We ran PBE calculations in SIESTA for 11 point defects in crystals that contain aluminium, and the table shows the resulting substitution energy and density of states near the Fermi level.

```
crystal	crystal structure	defect	substitution energy (eV)	DOS within 0.4 eV of the Fermi level (states/eV per atom)
AlFe	CsCl type	Sn-doped, cell of 32 atoms	1.688	1.056
TiTaAl2	P2/m	Ge-doped, cell of 36 atoms	-0.151	0.858
LaYAl4	F-43m	Zr-doped, cell of 24 atoms	0.002	0.544
AlMo6Si	Pm-3	As-doped, cell of 32 atoms	1.055	0.488
TiTaAl4	Imma	Si-doped, cell of 24 atoms	0.114	0.482
Al3Ga	C2/m	Zn-doped, cell of 36 atoms	-0.044	0.383
AlRh	CsCl type	Ga-doped, cell of 32 atoms	2.918	0.374
ZrAl3	I4/mmm	Sn-doped, cell of 32 atoms	0.840	0.280
TaNb3Al12	Pmmm	V-doped, cell of 32 atoms	0.566	0.185
NaAlSi	Cmme	As-doped, −1% biaxial strain in the (110) plane, cell of 24 atoms	-0.899	0.151
Al3PN2	P3m1	Zn-doped, cell of 36 atoms	1.035	0.069
```

At the upper end of the substitution energy range is Ga-doped AlRh, with 2.918 eV. At the lower end is As-doped NaAlSi, with -0.899 eV. The substitution energy does not follow the density of states near the Fermi level in any obvious pattern within this set.